In the table I have put together the maximum shift of a host atom and outward shift of the neighbours of 10 point defects in crystals that contain carbon. I calculated every value myself in LAMMPS at the MEAM level.

```json
[
  {"crystal": "Si5C", "crystal structure": "C2/m", "defect": "Si vacancy (site 4 of 5), cell of 23 atoms", "max. shift of a host atom (Å)": 1.490, "mean outward shift of neighbours (Å)": -0.441},
  {"crystal": "Si5C3", "crystal structure": "Pm", "defect": "C vacancy (site 2 of 3), cell of 31 atoms", "max. shift of a host atom (Å)": 1.319, "mean outward shift of neighbours (Å)": -0.206},
  {"crystal": "Si7C", "crystal structure": "Amm2", "defect": "Si vacancy (site 5 of 5), cell of 31 atoms", "max. shift of a host atom (Å)": 0.498, "mean outward shift of neighbours (Å)": -0.364},
  {"crystal": "Si4C", "crystal structure": "R3m", "defect": "Si vacancy (site 8 of 8), cell of 29 atoms", "max. shift of a host atom (Å)": 0.442, "mean outward shift of neighbours (Å)": -0.220},
  {"crystal": "Si3C", "crystal structure": "P-4m2", "defect": "C vacancy, cell of 31 atoms", "max. shift of a host atom (Å)": 0.360, "mean outward shift of neighbours (Å)": -0.180},
  {"crystal": "Si2C3", "crystal structure": "I-4m2", "defect": "C vacancy (site 4 of 4), cell of 49 atoms", "max. shift of a host atom (Å)": 0.168, "mean outward shift of neighbours (Å)": -0.168},
  {"crystal": "SiC", "crystal structure": "Imm2", "defect": "Si vacancy, −3% biaxial strain in the (110) plane, cell of 31 atoms", "max. shift of a host atom (Å)": 0.112, "mean outward shift of neighbours (Å)": -0.085},
  {"crystal": "Si13C3", "crystal structure": "Pm", "defect": "Si vacancy (site 4 of 13), cell of 31 atoms", "max. shift of a host atom (Å)": 0.086, "mean outward shift of neighbours (Å)": 0.014},
  {"crystal": "Nb4C3", "crystal structure": "R-3m", "defect": "Nb vacancy (3-fold site), cell of 27 atoms", "max. shift of a host atom (Å)": 0.082, "mean outward shift of neighbours (Å)": -0.039},
  {"crystal": "NbC", "crystal structure": "I4/mmm", "defect": "Nb vacancy, −0.8% biaxial strain in the (001) plane, cell of 31 atoms", "max. shift of a host atom (Å)": 0.059, "mean outward shift of neighbours (Å)": -0.015}
]
```

In general I found that a larger outward shift of the neighbours goes together with a smaller maximum shift of a host atom, but not in every case. I noticed at least one case that does not fit. With -0.206 Å, the outward shift of the neighbours of the C vacancy in Si5C3 is larger than the -0.364 Å of the Si vacancy in Si7C, but the maximum shift of a host atom of the C vacancy in Si5C3 is larger, at 1.319 Å against 0.498 Å. The maximum shift of a host atom ranges from 0.059 Å for the Nb vacancy in NbC to 1.490 Å for the Si vacancy in Si5C.